Crystals of two elements: Fermi velocity and density of states near the Fermi level

Using PBEsol in VASP 6.6.1, I worked out the Fermi velocity and density of states near the Fermi level for 11 crystals of two elements, and these calculated values make up the table below. The crystal structures had already been relaxed with LDA before these calculations were done. The column for mean atomic mass follows from the formula alone and did not need any calculation.

```
crystal  structure  mean atomic mass (u)  mean Fermi velocity (×10⁵ m/s)  DOS within 0.2 eV of the Fermi level (states/eV per atom)
VMn      CsCl type                    53                           5.313                                                      0.348
MoP        WC type                    63                           6.441                                                      0.374
TaW3         Fm-3m                   183                           7.951                                                      0.381
PtTe2    CdI2 type                   150                           5.939                                                      0.406
GeSn     NiAs type                    96                          11.048                                                      0.506
TiS      NiAs type                    40                           2.837                                                      0.556
CrP      NiAs type                    41                           3.629                                                      0.587
TaW           Cmmm                   182                           6.961                                                      0.677
MnIr        P4/mmm                   124                           4.957                                                      0.960
NiPd          R-3m                    83                           3.009                                                      1.542
MnNi          R-3m                    57                           2.898                                                      1.600
```

Looking at the Fermi velocity, the two ends of the range are GeSn at 11.048 ×10⁵ m/s and TiS at 2.837 ×10⁵ m/s. The data suggest that the Fermi velocity tends to increase with the mean atomic mass, even if not every crystal follows this. One exception concerns MnIr and MoP. The mean atomic mass is higher for MnIr (124 u) than for MoP (63 u), while the Fermi velocity of MnIr, at 4.957 ×10⁵ m/s, is lower than that of MoP, at 6.441 ×10⁵ m/s.